Sheets that contain selenium, calculated minimum direct gap and mean nearest-neighbour distance

The table below lists minimum direct gap and mean nearest-neighbour distance for 8 sheets that contain selenium, calculated with TPSS in VASP.

| crystal | minimum direct gap (eV) | mean nearest-neighbour distance (Å) |
|---|---|---|
| Sb2Se3 | 0.9 | 2.8476 |
| WSeS | 1.8 | 2.4578 |
| MoSeS | 1.6 | 2.4587 |
| WTeSe | 1.4 | 2.6074 |
| MoTeSe | 1.4 | 2.6093 |
| BiSbSe3 | 1.1 | 2.8764 |
| Ge2Bi2Se5 | 0.9 | 2.8477 |
| GaInSe2 | 1.7 | 2.5817 |

Mean nearest-neighbour distance is largest for BiSbSe3 (2.8764 Å) and smallest for WSeS (2.4578 Å). Minimum direct gap and mean nearest-neighbour distance tend to move in opposite directions: where minimum direct gap is larger, mean nearest-neighbour distance is usually smaller. An exception: BiSbSe3 has a minimum direct gap of 1.1 eV against 0.9 eV for Sb2Se3, so the larger value, but a mean nearest-neighbour distance of 2.8764 Å against 2.8476 Å, which is larger.